Computed surface energy and mean nearest-neighbour distance for films that contain gallium

I computed the surface energy and mean nearest-neighbour distance for 11 films that contain gallium with SevenNet-l3i5, using SevenNet 0.13.0, and collect the results in the following table.

```json
[
  {"crystal": "AlGaInN3(100)", "crystal structure": "P2_1", "film": "4.9 Å", "surface energy (J/m²)": 1.43, "mean nearest-neighbour distance (Å)": 1.922},
  {"crystal": "ScGaO3(11-20)", "crystal structure": "R-3", "film": "5.2 Å", "surface energy (J/m²)": 1.20, "mean nearest-neighbour distance (Å)": 1.939},
  {"crystal": "Ga2CO(11-20)", "crystal structure": "P3m1", "film": "10.0 Å", "surface energy (J/m²)": 1.01, "mean nearest-neighbour distance (Å)": 1.940},
  {"crystal": "GaBiTeO6(11-20)", "crystal structure": "P312", "film": "10.4 Å", "surface energy (J/m²)": 0.93, "mean nearest-neighbour distance (Å)": 1.963},
  {"crystal": "AlGa2As2P(100)", "crystal structure": "Imm2", "film": "4.0 Å", "surface energy (J/m²)": 0.56, "mean nearest-neighbour distance (Å)": 2.361},
  {"crystal": "Ga3As2P(11-20)", "crystal structure": "P3m1", "film": "3.9 Å", "surface energy (J/m²)": 0.49, "mean nearest-neighbour distance (Å)": 2.365},
  {"crystal": "GaFe3(0001)", "crystal structure": "P6_3/mmc", "film": "8.2 Å", "surface energy (J/m²)": 1.51, "mean nearest-neighbour distance (Å)": 2.538},
  {"crystal": "Ga2In2SbAs3(010)", "crystal structure": "Cm", "film": "10.6 Å", "surface energy (J/m²)": 0.36, "mean nearest-neighbour distance (Å)": 2.563},
  {"crystal": "GaIn2As3(11-20)", "crystal structure": "P3m1", "film": "6.3 Å", "surface energy (J/m²)": 0.45, "mean nearest-neighbour distance (Å)": 2.570},
  {"crystal": "GaAlSb2(010)", "crystal structure": "Pmc2_1", "film": "15.0 Å", "surface energy (J/m²)": 0.45, "mean nearest-neighbour distance (Å)": 2.659},
  {"crystal": "Al3Ga2(010)", "crystal structure": "C2/m", "film": "7.4 Å", "surface energy (J/m²)": 0.56, "mean nearest-neighbour distance (Å)": 2.774}
]
```

In this table Al3Ga2(010) has the largest mean nearest-neighbour distance, 2.774 Å, and AlGaInN3(100) the smallest, 1.922 Å. In most cases, the crystal with the larger mean nearest-neighbour distance has the lower surface energy. Not every pair follows this. For GaFe3(0001) the mean nearest-neighbour distance is 2.538 Å and for Ga2CO(11-20) it is 1.940 Å, so GaFe3(0001) has the larger mean nearest-neighbour distance, yet the surface energy of GaFe3(0001), 1.51 J/m², is higher than that of Ga2CO(11-20), 1.01 J/m².